### Table of mean nearest-neighbour distance, effective electron mass and band gap for crystals that contain hydrogen

Using GPAW 26.7.0 with PBEsol, we computed the mean nearest-neighbour distance, effective electron mass and band gap of 10 crystals that contain hydrogen. The results are listed in the table. Band gaps calculated with PBEsol are usually smaller than measured ones.

```
crystal,mean nearest-neighbour distance (Å),electron mass (mₑ),band gap (eV)
Ca4H3F5 (P-43m),2.3405,1.508,4.7
BaPb3HF7 (Amm2),2.4783,0.944,3.4
Ca3ReH7 (P6_3/mmc),1.9645,0.925,1.3
TeH2O3 (P1),1.2494,0.858,3.4
CsPTeH2O3 (Cm),1.5999,0.666,2.7
NaHO (Cmcm),1.4190,0.466,3.0
RbHClF (Ima2),1.7054,0.459,5.1
NaLiH2 (P4/mmm),2.2243,0.444,3.5
CsMnH3 (cubic perovskite),2.2245,0.323,1.2
SrAlGeH (P3m1),2.1248,0.222,0.5
```

At the top end, the mean nearest-neighbour distance of BaPb3HF7 was 2.4783 Å. At the bottom end was TeH2O3, with a mean nearest-neighbour distance of 1.2494 Å. The mean nearest-neighbour distance and the effective electron mass did not appear to be related in any clear way.